## Effective hole mass and minimum direct gap for crystals of four elements, as calculated

Calculations with PW91 in SIESTA give the effective hole mass and minimum direct gap for the 8 crystals of four elements in the table below. We did not relax the structures with the same method: that step had already been done with PBEsol.

\begin{tabular}{lrrr}
\hline
crystal & structure & hole mass (mₑ) & minimum direct gap (eV) \\
\hline
ScAgGe2O6 & R-3 & 1.916 & 2.153 \\
Hf2SiGeO8 & Pm & 1.789 & 2.472 \\
Sc2Al3Ga2N7 & Cm & 0.527 & 2.505 \\
Hf2NiPtSn2 & R3m & 0.555 & 1.140 \\
Mg2Cd2Te3Se & C2 & 0.304 & 1.575 \\
AlGaB2N4 & Amm2 & 0.641 & 3.280 \\
Al2GaInS6 & R3 & 0.647 & 1.830 \\
Sc2GaInO6 & P-3m1 & 0.697 & 2.215 \\
\hline
\end{tabular}

We find no clear connection between the effective hole mass and the minimum direct gap of these crystals.